This table holds the band gaps of 12 crystals that contain oxygen. The numbers come from GLLB-SC calculations run in GPAW 26.7.0. Structure relaxation was a separate step. It used another method, PBE. Note the difference: the mean atomic mass is not computed. It is fixed by the formula.

```
crystal,structure,mean atomic mass (u),band gap (eV)
Bi2O3,P-3m1,93.19,2.656
Ba2ZrSnO6,P4/mmm,58.06,5.390
YAgO2,P6_3/mmc,57.19,4.266
AuSn2PO6,Pmm2,56.14,1.075
BaTi2PbO6,P4/mmm,53.63,3.537
ZnWO4,P2/c,52.20,4.798
K2TaNbO6,P4mm,44.80,3.636
CdSO4,Pmn2_1,34.74,5.741
ZrTiO4,I4_1/amd,33.85,5.966
ZrTi2GeO8,P2,32.30,4.943
TiO2,P4_2/mnm,26.62,3.740
VAlO4,I-4m2,23.65,1.466
```

Of all crystals in the table, ZrTiO4 has the largest band gap (5.966 eV). AuSn2PO6 has the smallest band gap (1.075 eV). Knowing the mean atomic mass of a crystal in this table does not help you guess its band gap. Of the crystals listed, 3 contain zirconium. Their band gap averages 5.433 eV, against 3.435 eV for the others. The mean atomic mass of YAgO2 is 57.19 u. That of AuSn2PO6 is 56.14 u, almost the same. Still, their band gap values differ clearly: 4.266 eV and 1.075 eV.